Table of minimum optical phonon frequency, formation energy and Young's modulus for crystals that contain scandium

The table lists minimum optical phonon frequency, formation energy and Young's modulus for 12 crystals that contain scandium, calculated with PET-MAD-S 1.6+D3(BJ) in UPET.

```
crystal      structure  min. optical phonon at Γ (cm⁻¹)  formation energy (eV/atom)  Young's modulus (GPa)
ScBi2SbTe6          Cm                               36                     -0.5368                  45.85
ScSb3Te4Se2         Pm                               40                     -0.5683                  43.23
MgScSe2I         I-4m2                               40                     -1.4582                  41.17
Sc2In2As3F3         C2                               50                     -1.8838                  45.16
MgScS2I          I-4m2                               61                     -1.6650                  47.09
Li2ScBiS4         C2/m                               83                     -1.5306                  82.17
YSc3In2N6         Pmm2                               93                     -1.4745                 301.34
Sc2BiN3           Immm                               99                     -1.1885                 288.00
LuScInN3          Imm2                              120                     -1.4988                 310.21
YScN2           P4/nmm                              136                     -2.1298                 322.85
Sc4InN5           C2/m                              145                     -1.8450                 350.46
ScAlGaN3          I4mm                              153                     -1.3093                 404.72
```

Sorting by Young's modulus roughly sorts by minimum optical phonon frequency as well, with higher minimum optical phonon frequencies mostly among crystals of higher Young's modulus. The tendency fails for ScBi2SbTe6 compared with ScSb3Te4Se2. Its Young's modulus is higher (45.85 GPa against 43.23 GPa), but its minimum optical phonon frequency is lower (36 cm⁻¹ against 40 cm⁻¹).